I calculated the formation energy, density and mean nearest-neighbour distance of 9 crystals of space group R-3m that contain aluminium with LDA in the unnamed code. The results are in the table. For completeness: the mean atomic mass is derived from the formula alone.

| crystal | formation energy (eV/atom) | density (g/cm³) | mean atomic mass (u) | mean nearest-neighbour distance (Å) |
|---|---|---|---|---|
| Al7Tl | 0.1038 | 4.61 | 49.16 | 2.81 |
| ZnAl7 | 0.0040 | 3.40 | 31.78 | 2.77 |
| AlIr | -0.6155 | 13.30 | 109.60 | 2.58 |
| Y2ScAlN4 | -1.8435 | 5.41 | 38.22 | 2.24 |
| MgSc4Al2Cd | -0.3636 | 3.95 | 46.31 | 2.91 |
| TiAl | -0.1956 | 3.93 | 37.42 | 2.82 |
| Al7In | 0.0601 | 3.69 | 37.96 | 2.81 |
| AlAu | -0.3404 | 11.45 | 111.98 | 2.66 |
| Al7Pb | 0.1268 | 4.53 | 49.51 | 2.81 |

Of the crystals in the table, AlIr has the highest density, 13.30 g/cm³, and ZnAl7 the lowest density, 3.40 g/cm³. On the whole, the density is higher where the mean atomic mass is higher. An exception is Al7Pb: its mean atomic mass is higher than that of Y2ScAlN4 (49.51 u against 38.22 u), yet its density is lower (4.53 g/cm³ against 5.41 g/cm³). Al7Pb is less dense than Y2ScAlN4 because its volume per atom is larger, 18.160 Å³ against 11.722 Å³. This holds although its atoms are heavier, as density is mean atomic mass over volume per atom.